**Calculated effective hole mass, effective electron mass and band gap for crystals of space group P3m1**

We calculate the effective hole mass, effective electron mass and band gap of 20 crystals of space group P3m1 with LDA in GPAW 26.7.0 and collect the values in the table below. The structures come from a prior relaxation with r2SCAN. Unlike the other columns, the mean atomic mass follows directly from the formula.

| crystal | mean atomic mass (u) | hole mass (mₑ) | electron mass (mₑ) | band gap (eV) |
|---|---|---|---|---|
| AlIn3AsP3 | 67.4 | 0.120 | 0.05 | 0.4 |
| Zn2CdSe3 | 80.0 | 0.202 | 0.06 | 0.5 |
| YAlAs2 | 66.4 | 1.235 | 0.11 | 0.7 |
| Mg2Cd4Se3S3 | 69.3 | 0.353 | 0.12 | 0.8 |
| Mg5Hg3SeS7 | 64.2 | 0.346 | 0.13 | 0.6 |
| MgZnSeS | 50.2 | 0.385 | 0.16 | 1.6 |
| Mg3Zn3SeS5 | 42.4 | 0.419 | 0.19 | 1.6 |
| Zn2BeS3 | 39.3 | 0.419 | 0.21 | 2.6 |
| Be3Cd3SeS5 | 50.3 | 0.511 | 0.21 | 1.4 |
| YAlN2 | 36.0 | 1.717 | 0.25 | 1.8 |
| AlGeP | 43.5 | 0.155 | 0.34 | 0.7 |
| Si4GeC5 | 24.5 | 0.574 | 0.36 | 1.6 |
| Si4SnC5 | 29.1 | 0.612 | 0.36 | 0.7 |
| AlBP2 | 24.9 | 0.429 | 0.42 | 0.5 |
| ZnPb3Se2S2 | 113.6 | 0.607 | 0.48 | 0.9 |
| HfTi2SiC4 | 43.8 | 1.400 | 0.64 | 0.7 |
| ZnPbSeS | 95.9 | 0.637 | 0.64 | 0.5 |
| HfSi3O8 | 32.6 | 1.579 | 0.68 | 4.4 |
| ZrSi5C6 | 25.3 | 0.891 | 0.83 | 0.9 |
| HfSi5C6 | 32.6 | 0.794 | 1.04 | 1.0 |

The effective electron mass ranges from 0.05 mₑ for AlIn3AsP3 to 1.04 mₑ for HfSi5C6. A larger effective electron mass tends to go with a larger effective hole mass.

AlGeP and YAlAs2 go against this tendency: AlGeP has the larger effective electron mass (0.34 mₑ against 0.11 mₑ), yet its effective hole mass is smaller (0.155 mₑ against 1.235 mₑ). Averaged over the 3 crystals that contain hafnium, the effective electron mass is 0.79 mₑ. The remaining crystals average 0.29 mₑ.